Table of ionisation energy, band gap and electron affinity for films that contain sulfur

The table lists the ionisation energy, band gap and electron affinity of 18 films that contain sulfur. I calculated all values with r2SCAN+rVV10 in VASP. Before these calculations, I relaxed the crystal structures with PBEsol.

| crystal | crystal structure | film | ionisation energy (eV) | band gap (eV) | electron affinity (eV) |
|---|---|---|---|---|---|
| RbSO2F(001) | P2_1/m | 13.6 Å | 6.56 | 4.47 | 2.094 |
| GeSnTeS(11-20) | R3m | 8.3 Å | 4.83 | 0.80 | 4.021 |
| LiGaS2(11-20) | – | 8 Å, S at the surface | 6.37 | 2.57 | 3.801 |
| BaCaSn2S4(010) | – | 12 Å, Ca at the surface | 4.52 | 2.09 | 2.426 |
| Sc2CS(11-20) | P3m1 | 5.6 Å | 3.61 | 1.27 | 2.340 |
| AgBiS2(11-20) | R-3m | 8.0 Å | 4.83 | 1.01 | 3.819 |
| K3Ca3C3S2O7F3(11-20) | – | 8 Å, S at the surface | 5.80 | 3.91 | 1.891 |
| Mg5TeS4(100) | I-4m2 | 4.1 Å | 4.60 | 1.63 | 2.972 |
| Zn2SeS(11-20) | R3m | 7.8 Å | 6.15 | 2.71 | 3.434 |
| CdHgS2(11-20) | P3m1 | 8.3 Å | 6.15 | 1.69 | 4.455 |
| BaSnS2(010) | – | 12 Å, Ba at the surface | 3.89 | 2.11 | 1.779 |
| BaHfS3(11-20) | P3m1 | 8.9 Å | 4.44 | 2.05 | 2.390 |
| KBiS2(11-20) | R-3m | 10.2 Å | 4.51 | 1.44 | 3.066 |
| Ge3TeSeS(010) | Cm | 5.9 Å | 4.87 | 0.65 | 4.224 |
| Ge2SnSe2S(11-20) | P3m1 | 5.9 Å | 4.66 | 0.54 | 4.113 |
| Cd2SeS(110) | P4/mmm | 11.1 Å | 5.36 | 0.47 | 4.890 |
| BaSrSn2S4(010) | – | 12 Å, Sr at the surface | 4.20 | 2.05 | 2.149 |
| Li2Ga2TeS3(11-20) | – | 8 Å, Te at the surface | 6.05 | 2.09 | 3.967 |

The band gap is largest for RbSO2F(001) (4.47 eV) and smallest for Cd2SeS(110) (0.47 eV). Where the band gap is larger, the electron affinity is mostly smaller. An exception to this is Li2Ga2TeS3(11-20). Its band gap (2.09 eV) is larger than that of Sc2CS(11-20) (1.27 eV), yet its electron affinity (3.967 eV) is larger than the 2.340 eV of Sc2CS(11-20). Comparing Zn2SeS(11-20) with BaSrSn2S4(010) gives another exception, since for Zn2SeS(11-20) a larger band gap (2.71 eV against 2.05 eV) comes together with an electron affinity that is larger (3.434 eV against 2.149 eV).